Quantum ESPRESSO 7.5 was used to compute the electron affinity, band gap, surface energy and mean nearest-neighbour distance of 10 films with (010) faces that contain oxygen with PBE. The table collects the results.

```
crystal,crystal structure,film,electron affinity (eV),band gap (eV),surface energy (J/m²),mean nearest-neighbour distance (Å)
Sc2TiSiO7(010),Cm,8.8 Å,2.54,3.8,1.14,1.78
SiCO4(010),Cc,7.8 Å,2.85,5.6,-0.15,1.41
YNbO4(010),Imm2,9.9 Å,3.24,3.4,0.72,1.95
TaAlO4(010),Pbcn,17.1 Å,3.68,3.3,1.19,1.86
MgZnO2(010),C2/m,4.6 Å,4.31,0.2,1.83,2.04
HfTiO4(010),Pc,15.0 Å,4.34,2.9,1.29,1.90
ZnCdO2(010),Cm,5.1 Å,4.64,1.0,0.76,1.98
TiO2(010),Pbca,9.3 Å,5.24,2.7,0.80,1.85
VInO4(010),P2/c,5.7 Å,5.92,2.0,0.18,1.80
TiGeO4(010),Cmmm,16.3 Å,6.52,1.1,0.83,1.90
```

The band gap ranges from 0.2 eV for MgZnO2(010) up to 5.6 eV for SiCO4(010). The electron affinity and the band gap tend to move in opposite directions. Where the electron affinity is larger, the band gap is usually smaller.

The tendency does not hold for TiO2(010) and MgZnO2(010). With 5.24 eV against 4.31 eV, TiO2(010) has the larger electron affinity, but with 2.7 eV against 0.2 eV, its band gap is larger. By electron affinity, MgZnO2(010) and HfTiO4(010) are almost twins, at 4.31 eV and 4.34 eV. By band gap they are not. It is 0.2 eV for MgZnO2(010) and 2.9 eV for HfTiO4(010).